## Exercise: transverse speed of sound, elastic constant C13, elastic constant C12 and formation energy for crystals of three elements

The table holds calculated transverse speed of sound, elastic constant C13, elastic constant C12 and formation energy for 12 crystals of three elements. The method was SevenNet-l3i5, and the program was SevenNet.

```
crystal	structure	transverse speed of sound (km/s)	C13 (GPa)	C12 (GPa)	formation energy (eV/atom)
Si4PbC5	I-4	4.5	134	103.91	0.157
Al2GaF9	P4/mmm	4.6	38	39.51	-3.256
ThSeO	P4/nmm	2.2	85	100.32	-2.918
KBiF4	R-3m	2.0	21	40.82	-2.652
HfWN2	P-3m1	2.6	227	257.78	-0.757
HfTiN2	P-6m2	3.6	154	185.63	-1.693
Si7GeC8	R3m	5.9	85	143.66	-0.178
Ti6NO	P-31c	3.7	102	99.01	-1.186
Nb2CO	R-3m	1.9	98	114.16	-1.031
HfNbNi2	P4/mmm	1.6	165	149.50	-0.283
BaTiO3	R3m	2.5	27	63.45	-3.094
SrSb2O6	P-31m	2.9	45	95.83	-1.924
```

Of all the crystals, HfWN2 has the highest elastic constant C12. It is 257.78 GPa. At the other end stands Al2GaF9, with 39.51 GPa. Sort the crystals by elastic constant C12. The elastic constant C13 then mostly grows as well. So a higher elastic constant C12 tends to mean a higher elastic constant C13.

Not every pair follows the trend. Take Si7GeC8 and Ti6NO, with an elastic constant C12 of 143.66 GPa and 99.01 GPa. The elastic constant C13 values are 85 GPa and 102 GPa. So the elastic constant C13 of Si7GeC8 is lower, against the trend. Now group the crystals. Those that contain hafnium number 3. Their elastic constant C12 averages 197.64 GPa, against 88.96 GPa for the others.